# Table: elastic constant C44, shear modulus and elastic constant C33 of crystals that contain oxygen

For 8 crystals that contain oxygen, the elastic constant C44, shear modulus and elastic constant C33 were calculated with PET-OMat-S using UPET 0.3.1, and the results are collected in the table below. No calculation was needed for the mean atomic mass, which is obtained from the formula.

```json
[
  {"crystal": "PtGeO2", "structure": "R-3m", "C44 (GPa)": 42.01, "shear modulus (GPa)": 42.81, "mean atomic mass (u)": 74.9, "C33 (GPa)": 375},
  {"crystal": "RuWO4", "structure": "P-42_1m", "C44 (GPa)": 91.04, "shear modulus (GPa)": 101.79, "mean atomic mass (u)": 58.2, "C33 (GPa)": 342},
  {"crystal": "HfO2", "structure": "P4_2/nmc", "C44 (GPa)": 12.76, "shear modulus (GPa)": 55.30, "mean atomic mass (u)": 70.2, "C33 (GPa)": 270},
  {"crystal": "TiVPb2O6", "structure": "P4/mmm", "C44 (GPa)": 89.59, "shear modulus (GPa)": 56.11, "mean atomic mass (u)": 60.9, "C33 (GPa)": 207},
  {"crystal": "Na2MgMn3O8", "structure": "R-3m", "C44 (GPa)": 34.92, "shear modulus (GPa)": 47.54, "mean atomic mass (u)": 25.9, "C33 (GPa)": 196},
  {"crystal": "LaHfTaO6", "structure": "P312", "C44 (GPa)": 51.52, "shear modulus (GPa)": 55.62, "mean atomic mass (u)": 66.0, "C33 (GPa)": 147},
  {"crystal": "Ba2VNiO6", "structure": "P4/mmm", "C44 (GPa)": 85.28, "shear modulus (GPa)": 71.30, "mean atomic mass (u)": 48.0, "C33 (GPa)": 133},
  {"crystal": "LiFePO4", "structure": "R-3", "C44 (GPa)": 9.04, "shear modulus (GPa)": 22.03, "mean atomic mass (u)": 22.5, "C33 (GPa)": 120}
]
```

If the crystals are compared in pairs, the one with the higher mean atomic mass usually also has the higher elastic constant C33. LaHfTaO6 and RuWO4 go against this tendency. The mean atomic mass is higher for LaHfTaO6 (66.0 u) than for RuWO4 (58.2 u), whereas the elastic constant C33 of LaHfTaO6, 147 GPa, is lower than that of RuWO4, 342 GPa. At the top of the range for elastic constant C33 is PtGeO2, with 375 GPa. At the bottom is LiFePO4, with 120 GPa.